## Summary of calculated maximum atomic spin moment and density of states near the Fermi level in point defects in crystals that contain iron

For 7 point defects in crystals that contain iron, the table gives the maximum atomic spin moment and density of states near the Fermi level. These are calculated values, obtained with r2SCAN in the unnamed code. The crystal structures were relaxed beforehand with PBE.

```
crystal	crystal structure	defect	max. spin moment of an atom (μB)	DOS within 0.4 eV of the Fermi level (states/eV per atom)
FeCo	C2/m	Co vacancy (14-fold site), cell of 23 atoms	3.0	0.49
FePt3	P4/mmm	Au-doped, cell of 32 atoms	3.6	0.71
MnIn2FeO6	P-6m2	25% Sn	3.8	0.17
FeTe2	Pnnm	Te interstitial, cell of 25 atoms	1.6	0.49
HfFe2	cubic Laves	Hf-on-Fe antisite, cell of 24 atoms	2.4	0.52
Fe	bcc	Co-doped, cell of 32 atoms	2.8	0.68
MnFeNi	I4mm	Mn vacancy, cell of 53 atoms	3.4	0.65
```

The density of states near the Fermi level is highest for Au-doped FePt3, with 0.71 states/eV per atom, and lowest for MnIn2FeO6 with 25% Sn, with 0.17 states/eV per atom. Across the table, the maximum atomic spin moment does not follow the density of states near the Fermi level in any obvious way.